### Sheets that contain sulfur and their density of states near the Fermi level and work function

What follows is a table of 8 sheets that contain sulfur with their density of states near the Fermi level and work function. None of the values is measured. All were calculated at the PBEsol level using VASP 6.6.1. For the structures themselves we relied on a previous relaxation with PBE+D3(BJ).

```
crystal	form	DOS within 0.2 eV of the Fermi level (states/eV per atom)	work function (eV)
ReW2MoS8	2 layers	0.4	4.1
TaS2	3 layers	0.5	5.1
ZrHfTaS6	2 layers	0.3	5.3
NbS2	4 layers	0.6	5.4
NbSnSe2S2	3 layers	0.4	5.5
MoSnSe2S2	2 layers	0.4	5.6
GeSeS	4 layers	0.1	5.7
TiMoS4	2 layers	0.6	6.2
```

The mean density of states near the Fermi level is 0.3 states/eV per atom for the 3 crystals that contain selenium and 0.5 states/eV per atom for all the others. Between the work function and the density of states near the Fermi level there is no clear relation in this table.